The table lists 15 crystals of four elements with their shear modulus, formation energy, band gap and Poisson's ratio, all calculated with r2SCAN in GPAW 26.7.0.

| crystal | shear modulus (GPa) | formation energy (eV/atom) | band gap (eV) | Poisson's ratio |
|---|---|---|---|---|
| LiCdPtSn (F-43m) | 29.1 | -0.4934 | 0.000 | 0.363 |
| Ga2CdSnAs4 (I-42m) | 34.5 | -0.3100 | 0.234 | 0.271 |
| Ga3CuAs2Se2 (P-4m2) | 37.9 | -0.5078 | 0.275 | 0.276 |
| Ga2CdGeAs4 (I-42m) | 38.8 | -0.2971 | 0.450 | 0.261 |
| BeCdGe2As4 (I-4) | 41.8 | -0.1678 | 0.633 | 0.247 |
| CsRbPtI6 (F-43m) | 5.7 | -1.1103 | 0.643 | 0.278 |
| Pb3TeSeS (P3m1) | 28.2 | -0.6040 | 0.757 | 0.260 |
| Al3GaSbAs3 (R3m) | 41.5 | -0.4789 | 0.986 | 0.252 |
| AlGaIn2S6 (R3) | 32.6 | -0.8345 | 1.396 | 0.337 |
| CsRbCd2Br6 (Fm-3m) | 13.8 | -1.5661 | 1.429 | 0.296 |
| ZnIn2Se2S2 (Cmm2) | 22.7 | -0.7961 | 1.470 | 0.278 |
| NaAlCd2Te4 (I-42m) | 10.9 | -0.6850 | 1.665 | 0.356 |
| Mg2SiGeP4 (I-4) | 36.1 | -0.4679 | 1.735 | 0.293 |
| AlCd2AgS4 (I-42m) | 18.8 | -0.8757 | 1.780 | 0.368 |
| ZnAlPSe (R3m) | 41.1 | -0.7959 | 2.493 | 0.275 |

The shear modulus is highest for BeCdGe2As4 (41.8 GPa) and lowest for CsRbPtI6 (5.7 GPa). Crystals with a higher shear modulus mostly have a higher formation energy as well, though not in every case. Compare ZnAlPSe and LiCdPtSn: the shear modulus is 41.1 GPa for ZnAlPSe and 29.1 GPa for LiCdPtSn, while the formation energy is -0.7959 eV/atom and -0.4934 eV/atom. So here the higher shear modulus goes with the lower formation energy.